### Films that contain silicon: density of states near the Fermi level and work function

Each row is one of 6 films that contain silicon. The columns give the density of states near the Fermi level and work function. These are calculated values (vdW-DF-C09, SIESTA). Structure relaxation was a separate step. It used another method, r2SCAN.

<table>
<tr><th>crystal</th><th>crystal structure</th><th>film</th><th>DOS within 0.2 eV of the Fermi level (states/eV per atom)</th><th>work function (eV)</th></tr>
<tr><td>IrSi2(111)</td><td>fluorite</td><td>13.1 Å</td><td>0.5</td><td>5.0</td></tr>
<tr><td>CoNi2Si6(100)</td><td>Immm</td><td>7.6 Å</td><td>0.3</td><td>4.9</td></tr>
<tr><td>ZrTiSi4(001)</td><td>P2/c</td><td>6.4 Å</td><td>0.5</td><td>4.1</td></tr>
<tr><td>TiSi(100)</td><td>Pnma</td><td>6.5 Å</td><td>0.6</td><td>2.8</td></tr>
<tr><td>NbSi2(0001)</td><td>P6_422</td><td>8.8 Å</td><td>0.8</td><td>4.0</td></tr>
<tr><td>Si2GeSnC2(010)</td><td>Cm</td><td>5.1 Å</td><td>0.4</td><td>4.9</td></tr>
</table>

NbSi2(0001) has the highest density of states near the Fermi level in the table, with 0.8 states/eV per atom. CoNi2Si6(100) has the lowest density of states near the Fermi level, with 0.3 states/eV per atom. Crystals with a higher density of states near the Fermi level tend to have a smaller work function. Compare IrSi2(111) (density of states near the Fermi level 0.5 states/eV per atom, work function 5.0 eV) with CoNi2Si6(100) (density of states near the Fermi level 0.3 states/eV per atom, work function 4.9 eV). IrSi2(111) has the higher density of states near the Fermi level, yet the larger work function.